Calculated values of elastic constant C11, formation energy and longitudinal speed of sound for 9 crystals that contain silicon follow. Method: MACE-MPA-0. Program: MACE 0.3.16.

| crystal | C11 (GPa) | formation energy (eV/atom) | longitudinal speed of sound (km/s) |
|---|---|---|---|
| FeCo3Si4 (R3) | 419 | -0.606 | 7.91 |
| V3FeSi4 (R3) | 259 | -0.427 | 6.57 |
| Ta2VSiC2 (I4mm) | 390 | -0.327 | 6.11 |
| Hf3Si3N8 (R3) | 251 | -1.183 | 5.88 |
| Co2PtRuSi8 (P4/mmm) | 217 | -0.419 | 5.83 |
| Si3Sn (P-4m2) | 120 | 0.115 | 5.76 |
| PtMoSi (half-Heusler) | 219 | -0.007 | 4.77 |
| ZnPt5Si (P4/mmm) | 263 | -0.510 | 4.14 |
| SiGePbC (P3m1) | 104 | 0.597 | 3.73 |

Of these crystals, FeCo3Si4 has the highest elastic constant C11, at 419 GPa, and SiGePbC the lowest elastic constant C11, at 104 GPa. The elastic constant C11 mostly falls as the formation energy rises, being lower in crystals whose formation energy is higher. Ta2VSiC2 and Hf3Si3N8 run against the tendency. Ta2VSiC2 has the higher formation energy, -0.327 eV/atom against -1.183 eV/atom, yet the higher elastic constant C11, 390 GPa against 251 GPa.